Listed below are 13 crystals of space group P-3m1 that contain sulfur with their elastic constant C13, shear modulus and volume per atom, as calculated with PET-OMat-S+D3(BJ) in UPET.

```
crystal     C13 (GPa)  shear modulus (GPa)  volume per atom (Å³)
Sc2Zn2S5        23.65                30.72                18.544
SnSeS           12.67                16.72                24.081
ZrSnSe2S2       13.90                24.10                23.374
Sb2S3           24.77                16.52                24.132
CaMg2S3         43.84                50.04                18.769
GaInS2          11.79                18.79                23.883
Al2S3           12.19                29.29                18.055
ZrPt3S8         29.13                24.70                19.158
HfTiS4          11.52                29.32                19.953
GeSn3Se6S2      19.68                14.19                23.985
Ga2S3           21.17                32.33                18.718
In2S3           18.27                21.78                22.290
Hf2Se3S          9.38                27.43                23.602
```

No crystal in the table exceeded Sb2S3 in volume per atom, which came to 24.132 Å³, and none fell below Al2S3, at 18.055 Å³. A larger volume per atom mostly went together with a lower shear modulus.

Not every crystal followed this tendency. CaMg2S3, with a volume per atom of 18.769 Å³, had a larger volume per atom than Al2S3 (18.055 Å³), yet its shear modulus of 50.04 GPa was higher than the 29.29 GPa of Al2S3. Hf2Se3S and In2S3 likewise did not follow the tendency: with 23.602 Å³ against 22.290 Å³, Hf2Se3S had the larger volume per atom, while its shear modulus was higher, at 27.43 GPa against 21.78 GPa for In2S3. Taken separately, the 4 crystals that contain selenium averaged 23.761 Å³ in volume per atom, while the others averaged 20.389 Å³. For CaMg2S3 the volume per atom came to 18.769 Å³ and for Ga2S3 to 18.718 Å³, almost the same, yet the shear modulus was 50.04 GPa for CaMg2S3 and 32.33 GPa for Ga2S3. In the series Al2S3 18.055 Å³, Ga2S3 18.718 Å³, In2S3 22.290 Å³, each replacement by the next element down the same group raised the volume per atom.